Crystals that contain iron: calculated Fermi velocity and net spin moment per atom

For 15 crystals that contain iron, the Fermi velocity and net spin moment per atom were determined by calculation. The method was PBEsol and the code was VASP.

| crystal | mean Fermi velocity (×10⁵ m/s) | net moment per atom (μB) |
|---|---|---|
| TmInFe2 (Heusler) | 1.504 | 1.4 |
| Fe2AsCl (P-6m2) | 1.931 | 0.9 |
| Fe2SeO (R-3m) | 2.315 | 1.6 |
| Mn2FeNi (P4/mmm) | 2.387 | 1.9 |
| FeCoPd (P3m1) | 2.422 | 1.6 |
| FeCoNiPd (Pmm2) | 2.717 | 1.3 |
| Fe2NiSi (F-43m) | 2.784 | 1.1 |
| Fe2Pt (P-3m1) | 2.792 | 1.9 |
| FeCoPdIr (Pmmm) | 3.043 | 1.2 |
| MnFe3 (Cmmm) | 3.062 | 1.8 |
| FePd2Pt (Pmmm) | 3.184 | 1.0 |
| FeCo2Pd (I4/mmm) | 3.211 | 1.6 |
| Fe2P (antifluorite) | 3.400 | 0.7 |
| Fe2Ni (I4/mmm) | 3.611 | 1.8 |
| Fe2PdPt (Pmmm) | 4.433 | 1.6 |

Despite an almost identical Fermi velocity, at 3.043 ×10⁵ m/s for FeCoPdIr and 3.062 ×10⁵ m/s for MnFe3, the two crystals differ markedly in net spin moment per atom: 1.2 μB against 1.8 μB. The data provide no clear evidence of a correlation between the Fermi velocity and the net spin moment per atom.